Layer spacing, energy above the bulk and mean nearest-neighbour distance of sheets that contain iodine

We calculated the layer spacing, energy above the bulk and mean nearest-neighbour distance of 6 sheets that contain iodine with SevenNet-l3i5+D3(BJ), using SevenNet 0.13.0. The results are given in the table.

\begin{tabular}{lrrrr}
\hline
crystal & form & layer spacing (Å) & energy above the bulk (J/m²) & mean nearest-neighbour distance (Å) \\
\hline
LaIO & 2 layers & 9.229 & 0.30 & 2.7487 \\
YIO & 3 layers & 9.132 & 0.29 & 2.6200 \\
Zn2PI & 3 layers & 7.062 & 0.44 & 2.4171 \\
Bi2PICl2 & 2 layers & 10.844 & 0.34 & 2.7602 \\
ZnI2O6 & 2 layers & 4.623 & 0.89 & 1.8647 \\
Cd2I3Cl & 3 layers & 6.786 & 0.20 & 2.8825 \\
\hline
\end{tabular}

In general, a higher energy above the bulk goes with a smaller mean nearest-neighbour distance, with some exceptions. Compare Bi2PICl2 and YIO. The energy above the bulk is 0.34 J/m² for Bi2PICl2 and 0.29 J/m² for YIO. The mean nearest-neighbour distance of Bi2PICl2, 2.7602 Å, is nevertheless larger than that of YIO, 2.6200 Å. The mean nearest-neighbour distance is largest for Cd2I3Cl and smallest for ZnI2O6.